## Maximum shift of a host atom and outward shift of the neighbours for a set of point defects in crystals that contain molybdenum

The table below lists the maximum shift of a host atom and outward shift of the neighbours of 10 point defects in crystals that contain molybdenum, as calculated with PET-MAD-S 1.6 in UPET.

| crystal | crystal structure | defect | max. shift of a host atom (Å) | mean outward shift of neighbours (Å) |
|---|---|---|---|---|
| V5Mo | P-3m1 | V-on-Mo antisite, cell of 36 atoms | 0.04 | 0.02 |
| Al5CuWMo | P4/mmm | Cu vacancy, cell of 31 atoms | 0.04 | -0.02 |
| W4MoC5 | Cm | C vacancy (site 5 of 5), cell of 29 atoms | 0.04 | 0.03 |
| NbWMoSi6 | Fmm2 | Si vacancy (next to 1 Mo, 3 Nb, 5 Si and 1 W), cell of 26 atoms | 0.07 | 0.00 |
| WMo3N4 | P-6m2 | Mo-on-W antisite, cell of 32 atoms | 0.07 | 0.01 |
| Nb7MoN8 | Pmm2 | Nb vacancy (site 5 of 5), cell of 31 atoms | 0.07 | 0.07 |
| TiMoC | P3m1 | C vacancy, cell of 26 atoms | 0.08 | 0.04 |
| TaMoCN | P-6m2 | Mo-on-Ta antisite (next to 6 N), cell of 32 atoms | 0.12 | -0.01 |
| W2MoSi6 | Fmmm | Si vacancy (next to 3 Mo, 5 Si and 2 W), cell of 26 atoms | 0.15 | -0.02 |
| MoN | P6_3mc | Mo vacancy (site 1 of 2), cell of 31 atoms | 0.18 | 0.02 |

The values of the maximum shift of a host atom and of the outward shift of the neighbours show no evident relation to each other in this table. The 5 crystals that contain tungsten have a mean outward shift of the neighbours of 0.00 Å, the others one of 0.03 Å.